Minimum direct gap and density across a set of crystals that contain gallium

For 10 crystals that contain gallium, the table gives the minimum direct gap and density obtained from r2SCAN calculations in the unnamed code.

| crystal | structure | minimum direct gap (eV) | density (g/cm³) |
|---|---|---|---|
| Al2GaSb3 | Imm2 | 1.377 | 4.623 |
| Ga2O3 | Pna2_1 | 3.157 | 6.132 |
| ScAl3Ga2N6 | Cm | 3.626 | 4.257 |
| Sc2GaIn2N5 | R3m | 2.266 | 6.645 |
| Al2GaInBP5 | R3m | 0.421 | 3.400 |
| AlGaO3 | I4/mcm | 1.150 | 5.134 |
| TaGaO4 | P2/c | 4.287 | 8.217 |
| LuGaO3 | R3 | 3.831 | 8.180 |
| GaInO3 | R-3c | 2.182 | 7.202 |
| Ga6PN5 | P31m | 1.768 | 5.700 |

The highest density in the table belongs to TaGaO4 (8.217 g/cm³), the lowest to Al2GaInBP5 (3.400 g/cm³). Where the density is higher, the minimum direct gap is usually larger too.

With a density of 7.202 g/cm³, GaInO3 exceeds ScAl3Ga2N6 (4.257 g/cm³) in this respect, yet the minimum direct gap of GaInO3, 2.182 eV, is smaller than that of ScAl3Ga2N6, 3.626 eV. The 4 crystals that contain aluminium have a mean density of 4.354 g/cm³, the others one of 7.013 g/cm³.

Whether every one of these crystals can actually be made is not something these calculations can show. Some of them exist only on paper.